# Results for crystals that contain nitrogen (basal-plane Drude plasma energy, Fermi velocity and basal-plane product of resistivity and mean free path)

What follows are calculated basal-plane Drude plasma energy, Fermi velocity and basal-plane product of resistivity and mean free path for 9 crystals that contain nitrogen. I did the calculations in VASP at the PBE level.

| crystal | basal-plane Drude plasma energy (eV) | mean Fermi velocity (×10⁵ m/s) | basal-plane product of resistivity and mean free path (×10⁻¹⁶ Ω m²) |
|---|---|---|---|
| HfNbCN (R3m) | 6.926 | 6.536 | 7.8 |
| Zr2CN (P4/mmm) | 5.851 | 7.898 | 11.9 |
| CrWN2 (P3m1) | 3.203 | 2.691 | 16.9 |
| ZrRuN2 (P-6m2) | 4.379 | 2.658 | 8.5 |
| VWCN (R3m) | 5.961 | 4.439 | 7.0 |
| Ti2CN (P4/mmm) | 5.646 | 5.906 | 9.4 |
| NbAlN2 (P3m1) | 3.210 | 3.059 | 16.9 |
| Hf2CN (R-3m) | 6.880 | 8.931 | 10.2 |
| ZrHfCN (P4/mmm) | 6.031 | 8.383 | 11.9 |

Of all the crystals here, Hf2CN has the highest Fermi velocity, 8.931 ×10⁵ m/s, and ZrRuN2 the lowest Fermi velocity, 2.658 ×10⁵ m/s. I see a general trend: a higher Fermi velocity usually comes with a higher basal-plane Drude plasma energy.

An exception I noticed is ZrHfCN: its Fermi velocity of 8.383 ×10⁵ m/s is above the 6.536 ×10⁵ m/s of HfNbCN, but its basal-plane Drude plasma energy, 6.031 eV, is lower than the 6.926 eV I get for HfNbCN. The 6 crystals that contain carbon have a mean Fermi velocity of 7.015 ×10⁵ m/s. For the others it is 2.803 ×10⁵ m/s.